Crystals of four elements compared by elastic constant C12, formation energy and elastic constant C44

This covers 14 crystals of four elements. The elastic constant C12, formation energy and elastic constant C44 in the table were all obtained from MACE-MPA-0 calculations in MACE.

```
crystal     structure  C12 (GPa)  formation energy (eV/atom)  C44 (GPa)
BaAu2SnO4       P-3m1      29.66                       −1.12      11.88
Na2MnCoAs2      P-4m2      17.90                       −0.37      18.67
ZrPbSeO2       P4/mmm      93.85                       −1.92      19.79
In2CuSbSe2      I-4m2      27.23                       −0.31      25.70
Mg2InAgS4       I-42m      48.72                       −0.93      25.86
SrNbAsO6         P312     103.32                       −2.39      31.74
ZrHfSiGe       P4/mmm     121.91                       −0.64      32.12
NbVSiC         P4/mmm     261.50                       −0.05      34.98
Al4FeHgS8       F-43m      72.56                       −0.80      50.24
Mg2ZnCdO4        P4mm      79.54                       −1.99      57.98
SrZr2PbO6       Fm-3m      84.91                       −2.95      66.48
TaWMoN3           P-6     369.52                       −0.42      71.74
HfMo2SiC2        P3m1     144.78                       −0.27      85.29
ZrHf2Ti2N5       R-3m     163.34                       −1.76     146.42
```

At the top end for elastic constant C44 is ZrHf2Ti2N5 with 146.42 GPa. At the bottom is BaAu2SnO4 with 11.88 GPa. Broadly, the crystals with a higher elastic constant C12 are the ones with a higher elastic constant C44, though there are exceptions. ZrPbSeO2 doesn't fit that tendency. Its elastic constant C12 is higher than that of Al4FeHgS8 (93.85 GPa against 72.56 GPa), yet its elastic constant C44 is lower (19.79 GPa against 50.24 GPa). Whether each of these crystals can actually be made isn't something these calculations reveal, and some of them exist only on paper.